# Crystals that contain niobium, calculated elastic constant C11 and minimum optical phonon frequency

The table lists the elastic constant C11 and minimum optical phonon frequency of 8 crystals that contain niobium, calculated with PET-OMAD-S in UPET 0.3.1.

\begin{tabular}{lrrr}
\hline
crystal & structure & C11 (GPa) & min. optical phonon at Γ (cm⁻¹) \\
\hline
NbVCN & P3m1 & 501.9 & 228.21 \\
Nb2Mo & I4/mmm & 288.2 & 171.68 \\
NbWC & P3m1 & 407.5 & 130.63 \\
TaNbRu2 & P4/mmm & 376.3 & 111.70 \\
Nb3Al3N8 & R-3m & 335.6 & 75.99 \\
Zr2Nb4C3 & P-3m1 & 312.5 & 37.07 \\
NbAuN2 & R-3m & 293.4 & 12.67 \\
HfNb2N3 & P4/mmm & 472.7 & -91.75 \\
\hline
\end{tabular}

In this table the elastic constant C11 and the minimum optical phonon frequency show no clear relation. Although their elastic constant C11 is almost equal, 288.2 GPa for Nb2Mo and 293.4 GPa for NbAuN2, the two differ clearly in minimum optical phonon frequency: 171.68 cm⁻¹ against 12.67 cm⁻¹. The phonon frequencies in the table include negative values, which stand for imaginary frequencies. The structure is accordingly not stable in this form.